## Density of states near the Fermi level, mean nearest-neighbour distance and density of crystals of space group P4/mmm

In this example, 11 crystals of space group P4/mmm are compared. Their density of states near the Fermi level, mean nearest-neighbour distance and density were calculated with PBE, using Quantum ESPRESSO 7.5. The mean atomic mass in the table is not a result of the calculations. It follows directly from the formula.

```
crystal,DOS within 0.2 eV of the Fermi level (states/eV per atom),mean nearest-neighbour distance (Å),mean atomic mass (u),density (g/cm³)
K2FeCuCl6,0.4,2.6113,41.03,2.822
MnCdO2,0.1,2.3199,49.84,6.623
FeNi,0.6,2.5172,57.27,8.370
TiZnBi2O6,0.1,2.0922,62.72,8.425
Al2CoIr,0.3,2.5217,76.28,9.973
TaSnPb2O6,0.3,2.2017,81.01,9.449
RbWAs2F,0.6,2.5567,87.63,6.591
Ru6SiGe,1.7,2.6653,88.39,10.630
ScTa,1.3,2.8984,112.95,9.287
AgPt,0.6,2.7925,151.48,15.228
SiGePb4,0.3,3.0848,154.92,8.389
```

As a rule, crystals with a larger mean nearest-neighbour distance are seen to have a higher mean atomic mass as well, although there are exceptions. Not all crystals follow the trend, as K2FeCuCl6 and TaSnPb2O6 show. The mean nearest-neighbour distance is larger for K2FeCuCl6 (2.6113 Å versus 2.2017 Å), but the mean atomic mass of K2FeCuCl6, 41.03 u, is lower than that of TaSnPb2O6, 81.01 u. Of all crystals in the table, SiGePb4 has the largest mean nearest-neighbour distance, 3.0848 Å, while TiZnBi2O6 has the smallest mean nearest-neighbour distance, 2.0922 Å.